The table lists the calculated defect formation energy and density of states near the Fermi level of 10 point defects in crystals that contain tin. All values were obtained with r2SCAN in the unnamed code.

```json
[
  {"crystal": "Si5Ge2SnC4", "crystal structure": "P3m1", "defect": "Si-on-Ge antisite (3-fold site), cell of 48 atoms", "defect formation energy (eV)": -0.271, "DOS within 0.4 eV of the Fermi level (states/eV per atom)": 0.113},
  {"crystal": "SiGe2Sn", "crystal structure": "Pmn2_1", "defect": "Ge interstitial, cell of 33 atoms", "defect formation energy (eV)": 3.848, "DOS within 0.4 eV of the Fermi level (states/eV per atom)": 0.199},
  {"crystal": "CoAu5Sn6", "crystal structure": "P-3m1", "defect": "Co interstitial, cell of 37 atoms", "defect formation energy (eV)": 0.476, "DOS within 0.4 eV of the Fermi level (states/eV per atom)": 0.450},
  {"crystal": "AgPd2Sn", "crystal structure": "P4/mmm", "defect": "Pd interstitial, cell of 33 atoms", "defect formation energy (eV)": 2.442, "DOS within 0.4 eV of the Fermi level (states/eV per atom)": 0.443},
  {"crystal": "CoCuSn2", "crystal structure": "P-3m1", "defect": "Co vacancy, cell of 35 atoms", "defect formation energy (eV)": 0.063, "DOS within 0.4 eV of the Fermi level (states/eV per atom)": 0.580},
  {"crystal": "Si5Ge3Sn6", "crystal structure": "Cm", "defect": "Si vacancy (next to 1 Ge and 3 Si), cell of 27 atoms", "defect formation energy (eV)": 2.071, "DOS within 0.4 eV of the Fermi level (states/eV per atom)": 0.225},
  {"crystal": "SiGe7Sn2", "crystal structure": "Cm", "defect": "Sn vacancy (next to 4 Ge), cell of 29 atoms", "defect formation energy (eV)": 2.736, "DOS within 0.4 eV of the Fermi level (states/eV per atom)": 0.213},
  {"crystal": "Si2GeSnC2", "crystal structure": "P3m1", "defect": "Ge vacancy (site 1 of 2), cell of 47 atoms", "defect formation energy (eV)": 0.098, "DOS within 0.4 eV of the Fermi level (states/eV per atom)": 0.089},
  {"crystal": "Si5GeSnPb", "crystal structure": "Cm", "defect": "Sn-on-Si antisite (site 3 of 3), cell of 32 atoms", "defect formation energy (eV)": 0.053, "DOS within 0.4 eV of the Fermi level (states/eV per atom)": 0.061},
  {"crystal": "Sn4As3", "crystal structure": "R-3m", "defect": "Sn vacancy (3-fold site), cell of 27 atoms", "defect formation energy (eV)": 0.808, "DOS within 0.4 eV of the Fermi level (states/eV per atom)": 0.342}
]
```

Ordering the crystals by defect formation energy gives no recognisable order in the density of states near the Fermi level. In the table, the defect formation energy of the Ge interstitial in SiGe2Sn (3.848 eV) is the highest, and that of the Si-on-Ge antisite in Si5Ge2SnC4 (-0.271 eV) the lowest.

All defects carry no charge. Their energies refer to exchange of atoms with the pure elements.